Below are 9 crystals that contain oxygen with their effective hole mass, effective electron mass and minimum direct gap, all computed at the mBJ level using VASP 6.6.1. Prior to these calculations, each structure was relaxed using PBEsol.

```
crystal            hole mass (mₑ)  electron mass (mₑ)  minimum direct gap (eV)
LuYTa2O8 (P2)                 2.3                 2.4                      5.6
Hf2SiGeO8 (P-4m2)             3.1                 0.7                      4.8
Al3BiO6 (Pm)                  1.3                 0.9                      1.7
LiGaO2 (P4_12_12)             2.1                 0.5                      5.5
GeSnO4 (Pmn2_1)               1.8                 0.3                      2.8
LaScO3 (P-3m1)                3.3                 2.0                      4.0
Sr3SeO2 (P-3m1)               0.8                 0.5                      3.5
TiSO (P2_13)                  0.7                 1.4                      2.3
NbAsO4 (Cmmm)                 1.0                 0.3                      0.9
```

On the whole, entries whose effective hole mass is larger also show a larger minimum direct gap. Despite an effective hole mass of 1.3 mₑ, larger than the 0.8 mₑ of Sr3SeO2, Al3BiO6 has a minimum direct gap of 1.7 eV, which is smaller than the 3.5 eV of Sr3SeO2. A further case is LaScO3 against LuYTa2O8. With 3.3 mₑ, LaScO3 has the larger effective hole mass (against 2.3 mₑ), but its minimum direct gap is smaller, at 4.0 eV compared with 5.6 eV. In this set, the minimum direct gap is largest for LuYTa2O8 (5.6 eV) and smallest for NbAsO4 (0.9 eV).